This table gives calculated values of the minimum direct gap and effective electron mass for 6 sheets that contain sulfur. All values come from PBE+D3(BJ) calculations run in VASP 6.6.1.

\begin{tabular}{lrrr}
\hline
crystal & form & minimum direct gap (eV) & electron mass (mₑ) \\
\hline
YInSe2S & 2 layers & 1.323 & 0.47 \\
Hf4TiS10 & 2 layers & 0.602 & 0.59 \\
Sn3Se5S & single layer & 1.212 & 0.34 \\
In4TeSeS2 & single layer & 1.374 & 0.21 \\
Zr2HfSnS8 & single layer & 1.232 & 0.36 \\
Mo2Se3S & single layer & 1.573 & 0.62 \\
\hline
\end{tabular}

No clear connection between the effective electron mass and the minimum direct gap can be seen in this table. The largest effective electron mass in the table belongs to Mo2Se3S and the smallest effective electron mass to In4TeSeS2.